Below are the maximum zone-centre phonon frequency without LO shift, minimum optical phonon frequency and transverse speed of sound for 10 crystals that contain germanium, calculated with SevenNet-l3i5+D3(BJ) as implemented in SevenNet.

| crystal | structure | max. phonon at Γ, no LO shift (cm⁻¹) | min. optical phonon at Γ (cm⁻¹) | transverse speed of sound (km/s) |
|---|---|---|---|---|
| Li2CdGeSe4 | I-42m | 371 | 43 | 1.6 |
| Zr2NiPtGe2 | P-4m2 | 237 | 100 | 2.2 |
| Ti2NiPtGe2 | P-4m2 | 291 | 123 | 2.4 |
| In4GeO8 | C2/m | 691 | 45 | 2.5 |
| HfZn2GeO6 | R3 | 725 | 86 | 3.4 |
| ZrGeO4 | Cmmm | 759 | 129 | 4.3 |
| Ti2SiGeO8 | I-4m2 | 956 | 126 | 4.3 |
| Li8GeO6 | R-3 | 654 | 215 | 4.6 |
| Al4GeO8 | C2/m | 874 | 162 | 4.9 |
| Si11GeN16 | P1 | 1029 | 157 | 6.1 |

There is a general tendency for the transverse speed of sound to be higher where the minimum optical phonon frequency is higher, with some exceptions. This does not hold for Zr2NiPtGe2 and In4GeO8: the minimum optical phonon frequency of Zr2NiPtGe2 is higher (100 cm⁻¹ compared with 45 cm⁻¹), but its transverse speed of sound is lower, 2.2 km/s against 2.5 km/s. Looking at the transverse speed of sound, the extremes are Si11GeN16 at 6.1 km/s and Li2CdGeSe4 at 1.6 km/s.

As with any calculation of this kind, it remains open whether all of these crystals can be made, and some of them exist only on paper.